Volume per atom and density across crystals that contain ytterbium

Below are 8 crystals that contain ytterbium. The volume per atom and density shown for them are LDA results from VASP. One column is different. The mean atomic mass comes from the formula, not from the calculations.

<table>
<tr><th>crystal</th><th>structure</th><th>mean atomic mass (u)</th><th>volume per atom (Å³)</th><th>density (g/cm³)</th></tr>
<tr><td>YbB6</td><td>Pm-3m</td><td>34.0</td><td>9.6</td><td>5.88</td></tr>
<tr><td>YbAl3</td><td>Cu3Au type</td><td>63.5</td><td>17.8</td><td>5.92</td></tr>
<tr><td>YbSi2</td><td>P6/mmm</td><td>76.4</td><td>17.6</td><td>7.23</td></tr>
<tr><td>YbC2</td><td>I4/mmm</td><td>65.7</td><td>12.9</td><td>8.47</td></tr>
<tr><td>YbH3</td><td>Fm-3m</td><td>44.0</td><td>7.6</td><td>9.61</td></tr>
<tr><td>YbB2</td><td>P6/mmm</td><td>64.9</td><td>10.9</td><td>9.85</td></tr>
<tr><td>YbSn</td><td>P4/mmm</td><td>145.9</td><td>24.4</td><td>9.94</td></tr>
<tr><td>YbRh2</td><td>cubic Laves</td><td>126.3</td><td>16.5</td><td>12.70</td></tr>
</table>

Put the density next to the mean atomic mass. Where the density is higher, the mean atomic mass is mostly higher as well. Not every pair follows this. For YbH3, the density is 9.61 g/cm³, above the 7.23 g/cm³ of YbSi2. But the mean atomic mass of YbH3 is 44.0 u, which is lower than the 76.4 u of YbSi2.

Density is mean atomic mass over volume per atom. YbSi2 has the heavier atoms. But its volume per atom is 17.6 Å³, against 7.6 Å³ for YbH3. That difference is big enough to make YbSi2 less dense than YbH3. YbB2 and YbSn almost match in density: 9.85 g/cm³ against 9.94 g/cm³. In mean atomic mass they differ clearly: 64.9 u against 145.9 u. With LDA, volumes are usually a bit smaller than measured. The densities are therefore slightly high.